Each of the 14 crystals of space group Fm-3m that contain chlorine below was calculated with PBE in Quantum ESPRESSO, and the table gives the resulting density, mean nearest-neighbour distance and band gap.

```
crystal     density (g/cm³)  mean nearest-neighbour distance (Å)  band gap (eV)
Na2LiScCl6             2.08                                 2.69            3.8
K2LiScCl6              2.20                                 2.72            3.8
Li6ZnCl8               2.36                                 2.54            4.4
K2AlAgCl6              2.71                                 2.64            2.2
Rb2ZrCl6               2.76                                 2.75            3.6
Cs2RbLaCl6             2.80                                 3.10            4.6
Rb2TeCl6               2.87                                 2.83            2.6
Na2YAuCl6              2.99                                 2.86            1.9
K2YAuCl6               3.12                                 2.87            2.0
Cs2LiInCl6             3.45                                 2.81            2.7
Rb2YAuCl6              3.57                                 2.88            2.0
Cs2PtCl6               3.77                                 2.66            2.0
YAg2AuCl6              4.05                                 2.84            0.0
Tl3SbCl6               4.34                                 2.96            1.4
```

Sorting by band gap roughly sorts by density as well, but in the opposite direction. This does not hold for Cs2RbLaCl6 against Na2LiScCl6. With 4.6 eV its band gap is larger than the 3.8 eV of Na2LiScCl6, but its density is higher: 2.80 g/cm³ compared with 2.08 g/cm³. The band gap is largest for Cs2RbLaCl6 (4.6 eV) and smallest for YAg2AuCl6 (0.0 eV).